Table of minimum direct gap and effective electron mass for crystals that contain germanium

In this round I calculated minimum direct gap and effective electron mass for 6 crystals that contain germanium using GPAW 26.7.0 with local orbitals with PBE, and I list the values here.

| crystal | minimum direct gap (eV) | electron mass (mₑ) |
|---|---|---|
| MgCdGe2O6 (R3) | 2.3 | 0.24 |
| GeSnN2 (Ima2) | 1.5 | 0.26 |
| Hf3Ge3N8 (Pm) | 1.2 | 0.28 |
| GeSnO4 (P2_1) | 2.3 | 0.48 |
| Sc2GeTe4 (I-4m2) | 0.3 | 0.50 |
| SiGeO4 (P2_1) | 4.0 | 0.67 |

I looked for a trend between effective electron mass and minimum direct gap but found none that is clear in these data. For the 3 entries that contain oxygen, I get a mean minimum direct gap of 2.9 eV. The other crystals give a mean of 1.0 eV.